# Calculated volume per atom, formation energy and minimum direct gap of crystals that contain tellurium

We computed the volume per atom, formation energy and minimum direct gap of 14 crystals that contain tellurium at the PBE level in VASP, and the table gathers the values. The mean atomic mass in the table is not a calculated quantity. It follows directly from the chemical formula.

```
crystal	volume per atom (Å³)	formation energy (eV/atom)	mean atomic mass (u)	minimum direct gap (eV)
Zn3Cd2Te3Se2 (R3m)	29.6	-0.5135	96.2	0.2
Tl2Te5 (I4/m)	37.7	-0.0325	149.5	0.2
Zn4HgTeSe4 (Imm2)	26.1	-0.5388	90.6	0.4
ZnCd2Te3 (P6_3mc)	34.0	-0.4382	112.2	0.6
InSbTe3 (Cc)	38.5	-0.1323	123.9	0.7
MgZn2Cd2Te5 (R3m)	33.2	-0.5262	101.8	0.8
Pb5Te3Se2 (R3m)	43.7	-0.3176	157.7	0.9
Mg2TeS (P-6m2)	22.3	-1.0165	52.1	1.0
Mg7Te6Se (R-3m)	25.8	-0.8601	72.5	1.0
GaHgTeSe (C2)	39.1	-0.1948	119.2	1.1
PbTe (zinc blende)	49.3	-0.2255	167.4	1.2
Mg5TeSe2S2 (R3m)	26.6	-1.2104	47.1	1.3
Mg4CdTe5 (R3m)	34.8	-0.7917	84.8	1.6
SrPb2TeO6 (Fm-3m)	15.9	-1.4402	72.6	2.1
```

The formation energy is highest for Tl2Te5 (-0.0325 eV/atom) and lowest for SrPb2TeO6 (-1.4402 eV/atom). Broadly, where the formation energy is higher, the mean atomic mass is higher too. The trend does not hold for Tl2Te5 and PbTe. Although the formation energy of Tl2Te5 is higher (-0.0325 eV/atom versus -0.2255 eV/atom), its mean atomic mass (149.5 u) is lower than that of PbTe (167.4 u). The tendency also fails for InSbTe3 compared with Pb5Te3Se2. The formation energy of InSbTe3 is higher (-0.1323 eV/atom against -0.3176 eV/atom), and yet its mean atomic mass is lower than that of Pb5Te3Se2 (123.9 u against 157.7 u). The mean formation energy is -0.8810 eV/atom among the 5 entries that contain magnesium and -0.4259 eV/atom among those that do not. Because PBE usually overestimates volumes by a small amount, the resulting densities are slightly too low.